The table lists the mean nearest-neighbour distance and work function of 14 films with (110) faces, calculated with PBEsol in VASP.

| crystal | crystal structure | film | mean nearest-neighbour distance (Å) | work function (eV) |
|---|---|---|---|---|
| Ca3La2(110) | – | 10 Å, La at the surface | 3.75 | 2.7 |
| In2Ge(110) | antifluorite | 7.2 Å | 2.90 | 4.2 |
| Mg2CuAu(110) | – | 9 Å, Cu at the surface | 2.69 | 3.8 |
| Pd(110) | fcc | 6.9 Å | 2.66 | 4.8 |
| CdS(110) | rock salt | 9.5 Å | 2.62 | 5.0 |
| TiTaRu2(110) | Heusler | 6.6 Å | 2.62 | 4.7 |
| AlInCu2(110) | – | 8 Å, In at the surface | 2.56 | 4.1 |
| MnNi2Sn(110) | Heusler | 6.3 Å | 2.51 | 4.6 |
| Hf3Be2Ru5(110) | – | 11 Å, Be at the surface | 2.51 | 4.5 |
| NbAlCo2(110) | P4/mmm | 3.9 Å | 2.45 | 4.2 |
| Ni(110) | fcc | 3.7 Å | 2.32 | 4.6 |
| NiPdSi2(110) | Pmc2_1 | 8.8 Å | 2.30 | 4.7 |
| Ti4CN3(110) | P4/mmm | 6.3 Å | 2.05 | 3.2 |
| MoB(110) | I4_1/amd | 6.6 Å | 2.00 | 4.8 |

Highest value of mean nearest-neighbour distance: Ca3La2(110), 3.75 Å. Lowest value: MoB(110), 2.00 Å. In this table, the mean nearest-neighbour distance and the work function show no clear relation.